Single layers and their calculated mean nearest-neighbour distance and density of states near the Fermi level

The following values of mean nearest-neighbour distance and density of states near the Fermi level were obtained from PBEsol calculations in GPAW 26.7.0 for 14 single layers.

```
crystal     mean nearest-neighbour distance (Å)  DOS within 0.2 eV of the Fermi level (states/eV per atom)
GaGeSbTe4                                2.8556                                                       0.41
NbWTe3S                                  2.5782                                                       0.49
SrSbSe2Br                                2.8601                                                       0.36
Re2Se3S                                  2.4367                                                       0.23
TiVTe4                                   2.6998                                                       0.60
HfNbMoS6                                 2.4427                                                       0.56
NbCrSe4                                  2.4907                                                       0.44
Ta3SnSe8                                 2.5978                                                       0.43
Hf2VSnS8                                 2.4554                                                       0.33
ReWSe4                                   2.5056                                                       0.37
Ta2GeO2                                  2.0646                                                       0.58
HfTi2TeSe5                               2.5748                                                       0.28
Ni2TeSe                                  2.3381                                                       0.89
Ti3Se2S4                                 2.4203                                                       0.22
```

The mean nearest-neighbour distance is largest for SrSbSe2Br, at 2.8601 Å, and smallest for Ta2GeO2, at 2.0646 Å. The density of states near the Fermi level and the mean nearest-neighbour distance show no clear relation in this table.